The table below lists the maximum zone-centre phonon frequency without LO shift, volume per atom, density and minimum optical phonon frequency of 6 crystals of space group Pn-3m, calculated with PET-OMat-S in UPET.

| crystal | max. phonon at Γ, no LO shift (cm⁻¹) | volume per atom (Å³) | density (g/cm³) | min. optical phonon at Γ (cm⁻¹) |
|---|---|---|---|---|
| Hg3As2 | 121.9 | 28.359 | 8.80 | -34.76 |
| Cd3Sb2 | 122.3 | 32.277 | 5.98 | -38.04 |
| Cu3Sb2 | 206.6 | 21.138 | 6.82 | -46.03 |
| In2O | 250.3 | 22.793 | 5.97 | -85.77 |
| Li2O | 722.0 | 12.160 | 1.36 | -133.87 |
| Hg2O | 314.8 | 24.631 | 9.38 | -199.16 |

Among the crystals in the table, Li2O has the highest maximum zone-centre phonon frequency without LO shift, at 722.0 cm⁻¹, and Hg3As2 has the lowest maximum zone-centre phonon frequency without LO shift, at 121.9 cm⁻¹. An inverse relation between minimum optical phonon frequency and maximum zone-centre phonon frequency without LO shift is apparent. Crystals whose minimum optical phonon frequency is higher generally have a lower maximum zone-centre phonon frequency without LO shift, though not in every case. One departure from the trend concerns Li2O and Hg2O. With -133.87 cm⁻¹ against -199.16 cm⁻¹, Li2O has the higher minimum optical phonon frequency, but its maximum zone-centre phonon frequency without LO shift (722.0 cm⁻¹) is higher than that of Hg2O (314.8 cm⁻¹).

Negative entries in the phonon frequency table represent imaginary frequencies. Their presence shows that the structure is not stable in the form considered.